Calculations with PBE, performed in VASP, provide the work function, surface energy, density of states near the Fermi level and mean nearest-neighbour distance of the 9 films with (001) faces that contain silicon shown below.

| crystal | crystal structure | film | work function (eV) | surface energy (J/m²) | DOS within 0.2 eV of the Fermi level (states/eV per atom) | mean nearest-neighbour distance (Å) |
|---|---|---|---|---|---|---|
| CaSi(001) | Cmcm | 5.8 Å | 3.479 | 0.9 | 1.11 | 2.745 |
| TiRuSi(001) | Pnma | 3.6 Å | 3.910 | 2.3 | 1.04 | 2.426 |
| ZrTa2Si6(001) | C222 | 6.7 Å | 4.079 | 2.3 | 0.90 | 2.595 |
| CoPtSi2(001) | P2_1 | 4.8 Å | 4.910 | 0.7 | 0.59 | 2.348 |
| Co3Ni2Si10(001) | C2/m | 8.1 Å | 4.853 | 1.9 | 0.55 | 2.295 |
| WSi2(001) | I4/mmm | 11.7 Å | 4.507 | 2.5 | 0.52 | 2.574 |
| CoPdSi2(001) | P2_1 | 14.0 Å | 4.829 | 1.1 | 0.44 | 2.349 |
| PdPtSi2(001) | P2_1/m | 12.1 Å | 4.654 | 1.5 | 0.41 | 2.440 |
| HfSi2(001) | Cmcm | 9.1 Å | 4.327 | 1.5 | 0.35 | 2.535 |

A larger work function tends to go with a smaller mean nearest-neighbour distance, although the relation is not strict. The tendency does not hold for WSi2(001) and TiRuSi(001): WSi2(001) has the larger work function of the two, 4.507 eV against 3.910 eV, but its mean nearest-neighbour distance, 2.574 Å, is larger than that of TiRuSi(001), 2.426 Å. Separating the 3 crystals that contain cobalt from the rest gives mean work function values of 4.864 eV and 4.159 eV respectively.